Calculated values (LDA, CP2K 2026.2) of the ionisation energy, minimum direct gap and electron affinity are tabulated for 7 films with (010) faces that contain oxygen. The calculations used structures previously relaxed with r2SCAN.

| crystal | crystal structure | film | ionisation energy (eV) | minimum direct gap (eV) | electron affinity (eV) |
|---|---|---|---|---|---|
| In2O3(010) | Pbcn | 5.5 Å | 6.7 | 0.616 | 6.05 |
| V2O5(010) | Pmmn | 17.5 Å | 6.9 | 1.395 | 6.01 |
| MgCd3O4(010) | Amm2 | 12.9 Å | 5.9 | 0.565 | 5.33 |
| Ti2N2O(010) | Cc | 10.2 Å | 6.7 | 1.611 | 5.10 |
| MgZnO2(010) | Cm | 6.5 Å | 5.9 | 2.007 | 3.94 |
| LaCO(010) | C2/m | 5.9 Å | 4.5 | 2.819 | 1.79 |
| ScOF(010) | P2_1/c | 7.7 Å | 4.2 | 2.890 | 1.29 |

Of all entries, the minimum direct gap is largest for ScOF(010), at 2.890 eV, and smallest for MgCd3O4(010), at 0.565 eV. Where the minimum direct gap is larger, the electron affinity is mostly smaller. Against the tendency, the electron affinity of In2O3(010) is larger than that of MgCd3O4(010) (6.05 eV against 5.33 eV), although In2O3(010) has the larger minimum direct gap (0.616 eV against 0.565 eV).